The table lists the change in volume per atom and distance to the site's neighbours of 16 point defects in crystals that contain germanium, all calculated with PBE in GPAW.

```
crystal,crystal structure,defect,change in volume (%),mean distance to neighbours (Å)
W3Si5Ge,Fmm2,"Bi-doped, cell of 27 atoms",4.0,2.77
SiGe5N8,R-3m,"S-doped, cell of 28 atoms",5.1,2.27
Si4GeC5,I-4m2,"Ga-doped, cell of 50 atoms",0.3,2.04
Si3Ge5Sn2,R3m,"Ga-doped, cell of 30 atoms",0.3,2.51
Si4Ge,Cm,"Al-doped, cell of 30 atoms",0.9,2.46
Si2Ge,P-3m1,"C-doped, cell of 24 atoms",-5.5,2.06
Si3GeO8,Cmmm,"Sb-doped, cell of 24 atoms",8.5,2.05
Ti2GeC,P6_3/mmc,"Mo-doped, cell of 32 atoms",-0.4,2.13
Ni6SiGe,P4/mmm,16.7% Al,4.3,2.51
Si3Ge,P3m1,"Ga-doped, cell of 36 atoms",0.1,2.42
Ge5SnN8,R-3m,"S-doped, cell of 28 atoms",5.4,2.35
Si5Ge6Pb,P3m1,20% Ga,1.3,2.51
Mo5Ge3,I4/mcm,8.33% As,0.0,2.66
CoGe,P2_13,"Ru-doped, cell of 32 atoms",1.3,2.70
Si3Ge3N8,Pm,"Bi-doped, cell of 28 atoms",4.2,2.12
Ca2CdGe,Fmmm,6.25% Hf,-2.1,3.36
```

The change in volume per atom gives no clear indication of the distance to the site's neighbours here. The 11 crystals that contain silicon have a mean distance to the site's neighbours of 2.34 Å, the others one of 2.64 Å.